The table lists the mean nearest-neighbour distance and formation energy of 15 crystals of space group P4/mbm, calculated with PBEsol in VASP 6.6.1. Mean atomic mass comes from the formula alone, not from the calculations.

```
crystal    mean nearest-neighbour distance (Å)  mean atomic mass (u)  formation energy (eV/atom)
RbAlF4                                    1.98                    31                     −3.3852
SrNbO3                                    2.15                    46                     −2.9783
Sr2NbRuO6                                 2.08                    47                     −2.5301
AgNbO3                                    2.08                    50                     −1.9217
Pr2InGe2                                  2.80                   108                     −0.7162
Nb2MnB2                                   2.15                    52                     −0.6975
Sc2Ni2Sn                                  2.59                    65                     −0.6468
YB2C2                                     1.75                    27                     −0.5022
Hf3B2                                     2.26                   111                     −0.4993
LaB2C2                                    1.79                    37                     −0.4783
ScB2C2                                    1.71                    18                     −0.4236
Ta3Ga2                                    2.55                   136                     −0.3208
RbAsTe2                                   2.98                   104                     −0.2157
V2Al5                                     2.66                    34                     −0.1922
Al2Mo3                                    2.52                    68                      0.0451
```

The largest mean nearest-neighbour distance in the table belongs to RbAsTe2 (2.98 Å), the smallest to ScB2C2 (1.71 Å). On the whole, sorting by mean nearest-neighbour distance also sorts by mean atomic mass, with some departures. Compare V2Al5 with Nb2MnB2: mean nearest-neighbour distance 2.66 Å against 2.15 Å, mean atomic mass 34 u against 52 u. The mean nearest-neighbour distance of V2Al5 is larger, yet its mean atomic mass is lower.